### Minimum direct gap and ionisation energy of films with (11-20) faces

The table lists the minimum direct gap and ionisation energy of 17 films with (11-20) faces, calculated with HSE06@PBE in GPAW. All structures had been relaxed with LDA first.

| crystal | crystal structure | film | minimum direct gap (eV) | ionisation energy (eV) |
|---|---|---|---|---|
| Li3Sb(11-20) | P6_3/mmc | 9.1 Å | 1.22 | 4.312 |
| InAlSb2(11-20) | R3m | 11.1 Å | 1.31 | 4.945 |
| MgSnSeS(11-20) | R3m | 5.9 Å | 2.61 | 5.224 |
| Ga2AsP(11-20) | R3m | 5.8 Å | 1.10 | 5.534 |
| Al2Ga2In2As5P(11-20) | – | 8 Å, P at the surface | 2.04 | 5.545 |
| In3AsP2(11-20) | P3m1 | 4.2 Å | 2.44 | 5.614 |
| Ga3AsP2(11-20) | P3m1 | 3.9 Å | 2.70 | 5.853 |
| GaP(11-20) | wurtzite | 7.6 Å | 2.57 | 5.962 |
| K2ICl(11-20) | R-3m | 11.4 Å | 4.69 | 6.018 |
| MgCdTe2(11-20) | P3m1 | 6.8 Å | 2.99 | 6.030 |
| MgZnO2(11-20) | R-3m | 8.9 Å | 2.95 | 6.188 |
| GaAlN2(11-20) | P3m1 | 4.7 Å | 2.88 | 6.249 |
| Zn2TeSe(11-20) | P3m1 | 4.1 Å | 3.69 | 6.344 |
| MgHgS2(11-20) | R3m | 4.1 Å | 3.84 | 6.809 |
| MgCdS2(11-20) | P3m1 | 8.1 Å | 3.60 | 7.011 |
| AlGaO3(11-20) | R3c | 7.3 Å | 4.10 | 8.341 |
| Sr2CaF6(11-20) | P-3m1 | 3.9 Å | 7.90 | 8.867 |

Crystals with a larger minimum direct gap mostly have a higher ionisation energy as well. K2ICl(11-20) goes against this: its minimum direct gap is larger than that of MgCdS2(11-20) (4.69 eV against 3.60 eV), yet its ionisation energy is lower (6.018 eV against 7.011 eV). Of all entries, Sr2CaF6(11-20) has the highest ionisation energy, at 8.867 eV, while Li3Sb(11-20) has the lowest, at 4.312 eV.